For 13 crystals of three elements, GPAW calculations at the HSE06@PBE level give the band gaps shown below. Structures were relaxed beforehand with rev-vdW-DF2. The mean atomic mass is not a calculated result. It follows from the formula.

```
crystal,structure,mean atomic mass (u),band gap (eV)
ZnSnTe2,P-6m2,109.8,0.54
Sn2AsBr,Pmn2_1,98.1,0.60
Au2WS4,P222,100.9,1.12
Ge2IN,Pmn2_1,71.5,1.23
Ge4Se3S,Pmc2_1,69.9,1.24
Ge2NCl,Pmn2_1,48.7,1.27
GeSnS2,Cmc2_1,63.9,1.28
CdSnS2,R3m,73.8,1.33
Ge4S3O,Pm,50.3,1.45
MgSn3O4,Amm2,55.6,1.56
Al2SeS,R3m,41.2,1.99
CdZnS2,P-6m2,60.5,2.05
WMo3O12,Pm,41.5,2.92
```

Crystals with a larger band gap mostly have a lower mean atomic mass. Against this tendency, the band gap of CdZnS2 exceeds that of Ge2NCl (2.05 eV against 1.27 eV), while its mean atomic mass is higher: 60.5 u against 48.7 u.

CdSnS2 and Ge4Se3S are another exception. CdSnS2 has the larger band gap (1.33 eV against 1.24 eV), yet its mean atomic mass is higher than that of Ge4Se3S (73.8 u against 69.9 u). The largest band gap belongs to WMo3O12 (2.92 eV), the smallest to ZnSnTe2 (0.54 eV). For the 3 crystals that contain oxygen, the mean band gap comes to 1.98 eV. The remaining crystals give 1.26 eV.